For 12 crystals that contain platinum, the degree of spin polarisation near the Fermi level and density of states near the Fermi level were calculated with PW91. The calculations were done in FLEUR MaX-R8.1. The table shows the results. The structures used here come from an earlier relaxation with PBEsol.

| crystal | structure | degree of spin polarisation (%) | DOS within 0.2 eV of the Fermi level (states/eV per atom) |
|---|---|---|---|
| Fe2CoPt2Ru3 | Pmm2 | 4.4 | 1.16 |
| CoNiPt | P3m1 | 69.7 | 1.15 |
| Al2Co3Pt3 | Fmmm | 70.8 | 1.07 |
| Mn3Ni2Pt3 | P4mm | 2.7 | 1.05 |
| Fe2CoPt2Ir3 | Pmm2 | 9.2 | 1.03 |
| Fe2CoCu3Pt2 | Pmm2 | 60.0 | 0.70 |
| Fe6CoPt | P4/mmm | 35.9 | 0.64 |
| Fe6CoPt | Amm2 | 41.4 | 0.63 |
| Fe2CoNi3Pt2 | Pmm2 | 43.0 | 0.63 |
| Fe2CoNi4Pt | Pmmm | 45.2 | 0.62 |
| Co3Cu4Pt | P3m1 | 45.5 | 0.61 |
| FePt3B4 | Cm | 20.5 | 0.31 |

I could not find a clear trend between the density of states near the Fermi level and the degree of spin polarisation near the Fermi level in this table. In density of states near the Fermi level, Fe2CoPt2Ru3 and CoNiPt are very close, at 1.16 states/eV per atom and 1.15 states/eV per atom. In degree of spin polarisation near the Fermi level, they are far apart, at 4.4 % and 69.7 %. Al2Co3Pt3 has a degree of spin polarisation near the Fermi level of 70.8 %. This is the highest degree of spin polarisation near the Fermi level in the table. Mn3Ni2Pt3 has the lowest degree of spin polarisation near the Fermi level, at 2.7 %.